Minimum direct gap and mean nearest-neighbour distance of crystals of three elements

We calculated the minimum direct gap and mean nearest-neighbour distance of 9 crystals of three elements. The method was optB86b-vdW, and the program was VASP. The mean atomic mass comes from the formula alone, not from the calculations.

```
crystal	mean atomic mass (u)	minimum direct gap (eV)	mean nearest-neighbour distance (Å)
SrZrO3 (cubic perovskite)	45	3.65	2.25
Mg3ZnO4 (Cmmm)	25	3.43	2.11
WSeS (P-3m1)	98	1.68	2.46
TiSnCl6 (Fm-3m)	47	1.50	2.40
GaInS2 (P-6m2)	62	1.00	2.45
SnSeS (P3m1)	77	0.70	2.67
GaInSe2 (P-6m2)	86	0.42	2.56
GaInTe2 (P-6m2)	110	0.26	2.70
AlAuTe2 (I-42d)	120	0.21	2.68
```

The minimum direct gap is largest for SrZrO3 (3.65 eV) and smallest for AlAuTe2 (0.21 eV). In most cases, a crystal with a larger minimum direct gap has a smaller mean nearest-neighbour distance. This is a tendency, not a law. Among the departures from this tendency is SrZrO3. Its minimum direct gap of 3.65 eV exceeds the 3.43 eV of Mg3ZnO4, whereas its mean nearest-neighbour distance (2.25 Å) is larger than the 2.11 Å found for Mg3ZnO4. The series GaInS2 1.00 eV, GaInSe2 0.42 eV, GaInTe2 0.26 eV replaces one element by heavier members of its group. The minimum direct gap falls each time.